The minimum direct gaps of 7 crystals that contain tantalum were calculated with G0W0@r2SCAN in VASP and are gathered in the table that follows. Structural relaxation was done separately, with HSE06, prior to the calculations reported here. The column of mean atomic masses is derived from the formulas and is independent of the calculations.

\begin{tabular}{lrr}
\hline
crystal & minimum direct gap (eV) & mean atomic mass (u) \\
\hline
Ta2ZnO6 (P4\_2/mnm) & 4.423 & 58 \\
Ta3NbO10 (Cm) & 3.264 & 57 \\
Ta2O5 (C2/c) & 4.926 & 63 \\
TaTlF8 (Amm2) & 4.888 & 54 \\
TaNb3Ga4O16 (C2) & 5.054 & 41 \\
ScTaO4 (P2/c) & 6.100 & 48 \\
Li3TaO4 (I-43m) & 6.942 & 33 \\
\hline
\end{tabular}

No crystal here exceeds Li3TaO4 in minimum direct gap, and none falls below Ta3NbO10, whose value of 3.264 eV compares with 6.942 eV for Li3TaO4. Crystals with a higher mean atomic mass tend to have a smaller minimum direct gap, though the trend is not strict. Not every pair follows it, however. For Ta2O5 the mean atomic mass is 63 u and for Ta3NbO10 it is 57 u, so Ta2O5 has the higher mean atomic mass, but its minimum direct gap of 4.926 eV is larger than the 3.264 eV found for Ta3NbO10.